Calculated net spin moment per atom and band gap for films that contain oxygen

This table gives calculated net spin moment per atom and band gap for 8 films that contain oxygen. All values come from HSEsol calculations that we run in the unnamed plane-wave code. Before these calculations, we relax the crystal structures with PBEsol.

```
crystal            crystal structure                     film  net moment per atom (μB)  band gap (eV)
Ti9Se4O14(110)                     –  12 Å, Se at the surface                      0.10           0.00
GdNbO4(001)                   I4_1/a                    8.3 Å                      1.17           5.21
VO2(100)                      rutile                   11.3 Å                      0.33           0.00
Ti2Nb2SO7(100)                     –   13 Å, S at the surface                      0.08           0.00
Sr2Fe2Se2OF2(100)             I4/mmm                    4.0 Å                      0.89           1.77
MoO2(111)                          –    8 Å, O at the surface                      0.67           2.23
La2Co2Se2O3(100)              I4/mmm                    4.0 Å                      0.53           0.00
NiWO4(001)                      P2/c                    9.8 Å                      0.33           3.17
```

Crystals with a larger net spin moment per atom tend to have a larger band gap as well. The trend breaks for Sr2Fe2Se2OF2(100) and NiWO4(001). Although the net spin moment per atom of Sr2Fe2Se2OF2(100) is larger (0.89 μB, compared with 0.33 μB for NiWO4(001)), the band gap of Sr2Fe2Se2OF2(100) is smaller (1.77 eV, compared with 3.17 eV).